## Point defects in crystals that contain nitrogen compared by change in volume per atom and distance to the site's neighbours

This covers 9 point defects in crystals that contain nitrogen. The change in volume per atom and distance to the site's neighbours in the table were all obtained from optB88-vdW calculations in CP2K.

```
crystal    crystal structure                      defect  change in volume (%)  mean distance to neighbours (Å)
Mg2MoN2Cl              P-6m2  Bi-doped, cell of 24 atoms                   5.4                            2.477
Zr2HfN3                 Immm                     16.7% O                   0.3                            2.354
BSbN2                   P3m1   S-doped, cell of 32 atoms                   0.6                            2.043
Zr5HfN6                P-6m2                     16.7% C                   1.3                            2.302
TaVWN3                   P-6                      25% Nb                   0.2                            2.162
Ti2NbCN2                Imm2                       25% P                  10.5                            2.433
VCrWN3                  P3m1                     16.7% C                   0.2                            2.112
ScAlN2                  R-3m                      25% Si                  17.2                            2.747
ZrHf2CN2                I4mm                      25% Ti                  -2.2                            2.258
```

At the top end for distance to the site's neighbours is ScAlN2 with 25% Si with 2.747 Å. At the bottom is S-doped BSbN2 with 2.043 Å. Crystals with a larger distance to the site's neighbours mostly have a larger change in volume per atom as well, though not in every case. It doesn't hold for ZrHf2CN2 with 25% Ti and S-doped BSbN2. With 2.258 Å against 2.043 Å, ZrHf2CN2 with 25% Ti has the larger distance to the site's neighbours of the two, yet its change in volume per atom (-2.2 %) is smaller than that of S-doped BSbN2 (0.6 %).